This table collects calculated volume per atom and density for 6 crystals of three elements, obtained with PBEsol+D3(BJ) in VASP. The column for mean atomic mass is derived from the formula alone.

```
crystal	volume per atom (Å³)	mean atomic mass (u)	density (g/cm³)
Al4As3P (Pmm2)	21.70	45	3.478
In4As3P (Amm2)	26.70	89	5.559
Sr3BiP (Pm-3m)	35.46	101	4.709
BeGeAs2 (I-42d)	19.12	58	5.027
Si2PbC3 (Imm2)	12.29	50	6.740
In2AsP (P3m1)	26.00	84	5.358
```

Where the mean atomic mass is higher, the volume per atom is usually larger too. Compare BeGeAs2 and Al4As3P: the mean atomic mass is 58 u for BeGeAs2 and 45 u for Al4As3P, yet the volume per atom of BeGeAs2, 19.12 Å³, is smaller than that of Al4As3P, 21.70 Å³. The largest volume per atom in the table belongs to Sr3BiP (35.46 Å³), the smallest to Si2PbC3 (12.29 Å³).